### Table: formation energy, band gap and volume per atom of crystals of space group Cm

I've put the formation energy, band gap and volume per atom of 7 crystals of space group Cm into the table below. The figures come from AM05 calculations run in SIESTA. The mean atomic masses come straight from the chemical formulae rather than from the calculations.

```
crystal      formation energy (eV/atom)  band gap (eV)  volume per atom (Å³)  mean atomic mass (u)
Sr4IBr7                          −2.233            4.3                 39.50                  86.4
Ti3Mo3C5                         −0.630            0.0                 10.83                  44.7
AlGaO3                           −2.395            3.0                 10.07                  28.9
In5AsP4                          −0.216            0.4                 26.51                  77.3
Mg4IBr7                          −1.461            2.8                 28.06                  65.3
Ca4IBr7                          −2.108            4.0                 34.17                  70.5
MgCd4HgSeS5                      −0.667            1.2                 25.54                  76.2
```

- Sr4IBr7 has the largest band gap in the table, at 4.3 eV, and Ti3Mo3C5 the smallest, at 0.0 eV.
- In most cases a higher formation energy goes with a smaller band gap, although there are exceptions.
- Sr4IBr7 has a higher formation energy than AlGaO3 (−2.233 eV/atom against −2.395 eV/atom), but its band gap, 4.3 eV, is larger than that of AlGaO3, 3.0 eV.